For 17 crystals of space group I2_12_12_1 that contain sulfur, the lattice parameter b, lattice parameter a and density were calculated with PBE, using VASP 6.6.1, and are collected in the following table. It should be borne in mind that PBE usually gives slightly larger volumes than measured, and therefore slightly low densities.

```
crystal  b (Å)   a (Å)  density (g/cm³)
SiSeS    5.934  5.6935              3.0
ZrSeS    6.319  6.1591              3.2
LiGaSeS  5.826  5.6899              3.5
SiTeS    6.447  5.7890              3.5
GeSeS    6.063  5.8039              3.7
SnSeS    6.345  6.0928              3.9
AlAgSeS  5.962  5.8015              4.4
HfSnS4   7.156  7.1409              4.7
GaCuSeS  5.537  5.4977              4.9
ZnCdSeS  5.853  5.8432              4.9
GaAgSeS  5.993  5.8120              5.0
InCuSeS  5.720  5.7170              5.1
InAgSeS  6.105  5.9906              5.1
GaCuTeS  5.765  5.7077              5.2
InCuTeS  5.954  5.9168              5.3
InAuSeS  5.984  5.9592              6.6
GaAuSeS  5.865  5.7385              6.7
```

The lattice parameter b and the lattice parameter a broadly rise together: the crystals with a larger lattice parameter b mostly have a larger lattice parameter a. Against this tendency, SiTeS has a larger lattice parameter b than InAuSeS (6.447 Å against 5.984 Å) and still a smaller lattice parameter a (5.7890 Å against 5.9592 Å).

Another case of this kind is given by GeSeS and InCuTeS. The lattice parameter b of GeSeS is larger, at 6.063 Å against 5.954 Å, but the lattice parameter a of GeSeS is smaller, with 5.8039 Å compared with 5.9168 Å for InCuTeS. When one element is exchanged for heavier members of the same group, as in SiSeS 5.6935 Å, GeSeS 5.8039 Å, SnSeS 6.0928 Å, the lattice parameter a rises at each step. The lattice parameter a ranges from 5.4977 Å for GaCuSeS to 7.1409 Å for HfSnS4.